This page gives calculated maximum shift of a host atom, defect formation energy and outward shift of the neighbours for 10 point defects in crystals that contain hafnium. The calculations were done in SevenNet 0.13.0 at the SevenNet-0+D3(BJ) level.

| crystal | crystal structure | defect | max. shift of a host atom (Å) | defect formation energy (eV) | mean outward shift of neighbours (Å) |
|---|---|---|---|---|---|
| HfSnSe3S | P3m1 | S vacancy, cell of 23 atoms | 0.18 | 3.58 | 0.175 |
| Zr2Hf3Se7S3 | P3m1 | Se vacancy (site 7 of 7), cell of 59 atoms | 0.15 | 3.01 | 0.151 |
| Hf3SnO8 | P-43m | O vacancy (3-fold site), cell of 23 atoms | 0.62 | 4.63 | 0.089 |
| Zr3HfSe6S2 | Pm | Se vacancy (site 1 of 6), cell of 23 atoms | 0.16 | 2.86 | 0.088 |
| HfSeS | P3m1 | Se-on-S antisite, cell of 27 atoms | 0.04 | 0.52 | 0.040 |
| HfO2 | Pca2_1 | O vacancy (3-fold site), cell of 23 atoms | 0.08 | 7.41 | 0.021 |
| HfSnO4 | Cmmm | Sn-on-Hf antisite, −0.75% biaxial strain in the (001) plane, cell of 24 atoms | 0.01 | 5.58 | 0.006 |
| Zr3HfO8 | Amm2 | O vacancy (site 3 of 6), cell of 23 atoms | 0.15 | 6.14 | -0.033 |
| Hf2SiGeO8 | I-4 | Ge-on-Hf antisite (site 1 of 2), cell of 24 atoms | 0.23 | 7.68 | -0.037 |
| HfSi2SnO8 | I-4m2 | O vacancy (2-fold site), cell of 35 atoms | 0.27 | 6.02 | -0.245 |

The largest outward shift of the neighbours in the table belongs to the S vacancy in HfSnSe3S (0.175 Å), the smallest outward shift of the neighbours to the O vacancy in HfSi2SnO8 (-0.245 Å). There is a rough trend that the outward shift of the neighbours is smaller where the defect formation energy is higher.

The S vacancy in HfSnSe3S and the Se-on-S antisite in HfSeS do not follow this. The defect formation energy of the S vacancy in HfSnSe3S is higher (3.58 eV versus 0.52 eV), but its outward shift of the neighbours of 0.175 Å is larger than the 0.040 Å of the Se-on-S antisite in HfSeS. Likewise, the O vacancy in HfO2 has the higher defect formation energy when set against the O vacancy in HfSi2SnO8 (7.41 eV and 6.02 eV), yet its outward shift of the neighbours is larger, with 0.021 Å for the O vacancy in HfO2 and -0.245 Å for the O vacancy in HfSi2SnO8. Looking at the 4 crystals that contain sulfur, their outward shift of the neighbours averages 0.113 Å. The other crystals average -0.033 Å. Compare the O vacancy in Zr3HfO8 and the O vacancy in HfSi2SnO8. Their defect formation energies are close, 6.14 eV and 6.02 eV, while their outward shifts of the neighbours are clearly apart, -0.033 Å and -0.245 Å.